Calculated values of band gaps follow for 15 crystals that contain oxygen. Method: G0W0@PBE. Program: VASP. Relaxation of the structures was done first, with PBE. Mean atomic mass is not a calculated result. It follows from the formula.

```
crystal     structure  band gap (eV)  mean atomic mass (u)
Ca2SiO4        I4/mmm          6.791                  24.6
Li6IClO2       P4/mmm          6.086                  23.6
ZrHfO4           Pmmn          5.789                  55.6
La3AlO6          Amm2          4.538                  54.0
NaLaZr2O6      P4/mmm          4.474                  44.0
NaTi2BiO6        C2/m          4.258                  42.4
Sr2HfTiO6       Fm-3m          4.126                  49.8
LiHf2AlO6        Pmm2          3.635                  48.7
LiZr2AlO6        Pmm2          3.556                  31.2
ZrAlIn2BO6        R3m          3.503                  41.3
TiSnO4        P-42_1m          3.168                  38.4
SnO2         I4_1/amd          2.688                  50.2
LiNbO2       P6_3/mmc          2.357                  33.0
Sr2TiPbO6        P4mm          1.310                  52.6
TaNbCu2O6          R3          0.997                  49.7
```

The mean atomic mass and the band gap show no obvious connection here. Of the crystals listed, Ca2SiO4 has the largest band gap (6.791 eV). The smallest belongs to TaNbCu2O6 (0.997 eV). Sr2HfTiO6 (49.8 u) and TaNbCu2O6 (49.7 u) are close in mean atomic mass, yet their band gap values, 4.126 eV and 0.997 eV, differ clearly.